### Computed band gap and mean nearest-neighbour distance of films that contain arsenic

We calculated the band gap and mean nearest-neighbour distance of 6 films that contain arsenic. The method was PBEsol, and the program was GPAW 26.7.0. The results are in the table.

```
crystal           crystal structure                    film  band gap (eV)  mean nearest-neighbour distance (Å)
GaInBAs3(11-20)                P3m1                   3.9 Å           1.47                                2.242
Ga4InSb2As3(010)                 Cm                   8.4 Å           0.82                                2.509
In3SbAs2(100)                 I-4m2                   8.8 Å           0.66                                2.655
In3As2P(100)                  I-4m2                   6.4 Å           0.36                                2.584
K2Sn2BiAs(10-10)                  –  7 Å, Bi at the surface           0.00                                2.935
Na3AsS4(001)                  I-43m                  17.5 Å           1.54                                2.436
```

We saw a tendency in the table. Where the band gap was larger, the mean nearest-neighbour distance was mostly smaller. An exception appeared with In3SbAs2(100). Its band gap of 0.66 eV exceeded the 0.36 eV of In3As2P(100). Its mean nearest-neighbour distance of 2.655 Å was nonetheless larger than that of In3As2P(100), which was 2.584 Å. The mean nearest-neighbour distance ranged from 2.242 Å for GaInBAs3(11-20) to 2.935 Å for K2Sn2BiAs(10-10).